### Crystals of space group P6_3/mmc that contain sulfur: calculated lattice parameter a, band gap and density

For this numerical experiment the lattice parameter a, band gap and density of 8 crystals of space group P6_3/mmc that contain sulfur were calculated with r2SCAN+rVV10, using VASP, and the results are collected in the following table.

| crystal | a (Å) | band gap (eV) | density (g/cm³) |
|---|---|---|---|
| WS2 | 3.17 | 1.14 | 7.60 |
| VS2 | 3.18 | 0.00 | 3.59 |
| TaS2 | 3.33 | 0.00 | 6.98 |
| NbS2 | 3.34 | 0.00 | 4.41 |
| HfS2 | 3.52 | 0.41 | 6.05 |
| GaS | 3.58 | 1.86 | 3.91 |
| LiS | 3.95 | 1.37 | 2.01 |
| PbS | 4.97 | 1.66 | 6.21 |

Crystals with a larger lattice parameter a tend to have a larger band gap as well, although the trend is not strict. Not all crystals follow the trend, as NbS2 and WS2 show. The lattice parameter a is larger for NbS2 (3.34 Å versus 3.17 Å), but the band gap of NbS2, 0.00 eV, is smaller than that of WS2, 1.14 eV.